Calculated change in volume per atom, distance to the site's neighbours, substitution energy and density of states near the Fermi level of arsenic-doped crystals

The table lists change in volume per atom, distance to the site's neighbours, substitution energy and density of states near the Fermi level for 9 arsenic-doped crystals, calculated with rVV10 in the unnamed code.

\begin{tabular}{lrrrrrr}
\hline
crystal & crystal structure & defect & change in volume (\%) & mean distance to neighbours (Å) & substitution energy (eV) & DOS within 0.4 eV of the Fermi level (states/eV per atom) \\
\hline
NbSnSeS3 & Cm & As-doped, cell of 36 atoms & -0.55 & 2.528 & 1.9 & 0.3 \\
NbS2 & CdI2 type & As-doped, cell of 27 atoms & 0.38 & 2.630 & 1.6 & 0.6 \\
TaSe2 & P-6m2 & As-doped, cell of 36 atoms & -0.74 & 2.598 & 1.5 & 0.7 \\
Sn2TeSeS2 & Cm & As-doped, cell of 24 atoms & 0.19 & 2.778 & 0.9 & 0.4 \\
Hf2Te3Se & P3m1 & As-doped, cell of 24 atoms & 0.94 & 2.661 & 0.8 & 0.4 \\
VWTe2Se2 & P-6m2 & As-doped, cell of 24 atoms & -1.70 & 2.487 & 0.5 & 0.4 \\
Ti2Te2C & I4/mmm & As-doped, cell of 25 atoms & -1.07 & 2.617 & 0.4 & 0.7 \\
PdPt5Se12 & C2/m & As-doped, cell of 36 atoms & -0.72 & 2.533 & 0.3 & 0.3 \\
W2N3 & P6\_3/mmc & As-doped, cell of 40 atoms & 2.92 & 2.653 & -0.2 & 0.4 \\
\hline
\end{tabular}

In this table, substitution energy and distance to the site's neighbours show no clear relation. All defects are neutral, with energies referring to atoms exchanged with the pure elements.